The table below lists the static permittivity, refractive index, elastic constant C44 and Poisson's ratio of 13 crystals that contain magnesium, all calculated with PBEsol in VASP.

<table>
<tr><th>crystal</th><th>structure</th><th>static relative permittivity</th><th>long-wavelength refractive index</th><th>C44 (GPa)</th><th>Poisson's ratio</th></tr>
<tr><td>Mg3Te2S</td><td>P3m1</td><td>7.99</td><td>2.294</td><td>10.2</td><td>0.3570</td></tr>
<tr><td>Mg4TeSe3</td><td>P3m1</td><td>7.62</td><td>2.239</td><td>12.2</td><td>0.3624</td></tr>
<tr><td>MgZnCd4S6</td><td>P3m1</td><td>9.01</td><td>2.408</td><td>16.1</td><td>0.3650</td></tr>
<tr><td>Mg5Te4Se</td><td>I-4</td><td>7.87</td><td>2.340</td><td>17.5</td><td>0.3563</td></tr>
<tr><td>Mg2Zn2SeS3</td><td>P3m1</td><td>8.15</td><td>2.297</td><td>17.6</td><td>0.3419</td></tr>
<tr><td>CaMgGe2O6</td><td>R-3</td><td>9.22</td><td>1.808</td><td>33.6</td><td>0.2642</td></tr>
<tr><td>CaMg2As2</td><td>P-3m1</td><td>15.71</td><td>3.025</td><td>42.1</td><td>0.2121</td></tr>
<tr><td>MgO</td><td>P4_2/mnm</td><td>5.67</td><td>1.716</td><td>44.6</td><td>0.3527</td></tr>
<tr><td>MgZnGe2O6</td><td>R3</td><td>13.03</td><td>2.000</td><td>56.6</td><td>0.3030</td></tr>
<tr><td>Mg4HfSiO8</td><td>F-43m</td><td>9.37</td><td>1.828</td><td>81.0</td><td>0.3040</td></tr>
<tr><td>MgSc4ZnO8</td><td>F-43m</td><td>15.92</td><td>2.069</td><td>91.1</td><td>0.2939</td></tr>
<tr><td>Mg2SnO4</td><td>spinel</td><td>9.75</td><td>1.966</td><td>97.0</td><td>0.3085</td></tr>
<tr><td>MgZrN2</td><td>R-3m</td><td>47.89</td><td>2.970</td><td>98.5</td><td>0.2171</td></tr>
</table>

Crystals with a higher static permittivity tend, on the whole, to have a lower Poisson's ratio. This does not hold for every pair. Although the static permittivity of MgZnCd4S6 (9.01) is higher than that of MgO (5.67), the Poisson's ratio of MgZnCd4S6 is higher: 0.3650 against 0.3527.